I calculated the density of states near the Fermi level and Fermi velocity of 8 crystals that contain carbon with r2SCAN+SOC, running the unnamed code, and set out the values in the table below. The atomic positions and cell shapes are those obtained by an earlier relaxation with PBEsol. The mean atomic mass in the table is not a result of the calculations. It follows directly from the chemical formula.

| crystal | DOS within 0.2 eV of the Fermi level (states/eV per atom) | mean atomic mass (u) | mean Fermi velocity (×10⁵ m/s) |
|---|---|---|---|
| Zr2CN (P4/mmm) | 0.2 | 52 | 8.593 |
| Hf2CN (P-3m1) | 0.3 | 96 | 5.941 |
| HfTiCN (R3m) | 0.3 | 63 | 6.953 |
| TaNbC2 (P-3m1) | 0.4 | 74 | 4.756 |
| YC2 (P6/mmm) | 0.4 | 38 | 6.280 |
| Ta2C (R-3m) | 0.5 | 125 | 3.566 |
| TaPC2 (R3m) | 0.6 | 59 | 2.708 |
| TaC (WC type) | 0.7 | 96 | 3.920 |

The Fermi velocity ranges from 2.708 ×10⁵ m/s for TaPC2 to 8.593 ×10⁵ m/s for Zr2CN. By and large, Fermi velocity and density of states near the Fermi level run against each other in this table. A counterexample: YC2 (Fermi velocity 6.280 ×10⁵ m/s, density of states near the Fermi level 0.4 states/eV per atom) and Hf2CN (Fermi velocity 5.941 ×10⁵ m/s, density of states near the Fermi level 0.3 states/eV per atom). The Fermi velocity of YC2 is higher, yet its density of states near the Fermi level is higher. The 4 crystals that contain tantalum have a mean Fermi velocity of 3.737 ×10⁵ m/s, the others one of 6.942 ×10⁵ m/s.